## Calculated band gap, static permittivity, effective electron mass and Young's modulus for crystals that contain silicon

The table below lists the band gap, static permittivity, effective electron mass and Young's modulus of 9 crystals that contain silicon, all calculated with PBEsol in VASP 6.6.1.

```
crystal,structure,band gap (eV),static relative permittivity,electron mass (mₑ),Young's modulus (GPa)
SnSiO4,P2_12_12,2.47,15,0.270,304.8
SiGeSn2O8,Pm,1.48,14,0.237,286.9
MgSiN2,I-42d,3.36,9,0.418,245.9
ZrSiGeSnO8,I-4m2,2.88,12,0.402,226.3
SnSiO4,I4_1/a,2.07,17,0.267,198.2
Zn3SiGe2C3S3,P31m,1.36,11,0.344,193.1
Y2SiGeO7,Cm,4.45,10,0.474,137.6
LaYSi2O7,C2,4.75,11,0.551,122.2
Na4SiGeO6,Cm,3.34,6,0.447,79.9
```

The Young's modulus ranges from 79.9 GPa for Na4SiGeO6 up to 304.8 GPa for SnSiO4 (P2_12_12). On the whole, the effective electron mass and the Young's modulus move in opposite directions: where the effective electron mass is larger, the Young's modulus is usually lower.

Compare MgSiN2 and SnSiO4 (I4_1/a): the effective electron mass is larger for MgSiN2 (0.418 mₑ, against 0.267 mₑ), while the Young's modulus is higher (245.9 GPa, against 198.2 GPa). Although SnSiO4 (P2_12_12) and SnSiO4 (I4_1/a) share almost the same effective electron mass, 0.270 mₑ and 0.267 mₑ, the Young's modulus of SnSiO4 (P2_12_12) is 304.8 GPa and that of SnSiO4 (I4_1/a) is 198.2 GPa. If we separate the 4 crystals that contain tin from the rest, the mean Young's modulus comes to 254.1 GPa for that group and 155.7 GPa for the others.

One limitation applies throughout: calculations like these do not establish that each crystal can be made, and some are purely hypothetical.